# The mean nearest-neighbour distance and density of crystals of two elements

The table below lists the calculated mean nearest-neighbour distance and density of 10 crystals of two elements, obtained with PET-MAD-S 1.6 in UPET.

\begin{tabular}{lrrr}
\hline
crystal & structure & mean nearest-neighbour distance (Å) & density (g/cm³) \\
\hline
Si2Ge & C2/m & 2.367 & 3.402 \\
CaLa & P4/nmm & 3.684 & 3.793 \\
Si7Ge3 & Cm & 2.368 & 3.297 \\
Ni3Se4 & C2/m & 2.407 & 7.006 \\
Si7Ge & R3 & 2.336 & 2.997 \\
CdH2 & fluorite & 2.161 & 6.112 \\
TaAl5 & P6\_322 & 2.784 & 5.493 \\
AgMo & Cmme & 2.695 & 10.218 \\
BaSr4 & R-3m & 4.309 & 2.816 \\
Ti3Al5 & Pmmm & 2.756 & 3.652 \\
\hline
\end{tabular}

The density does not follow the mean nearest-neighbour distance in any clear way across this set.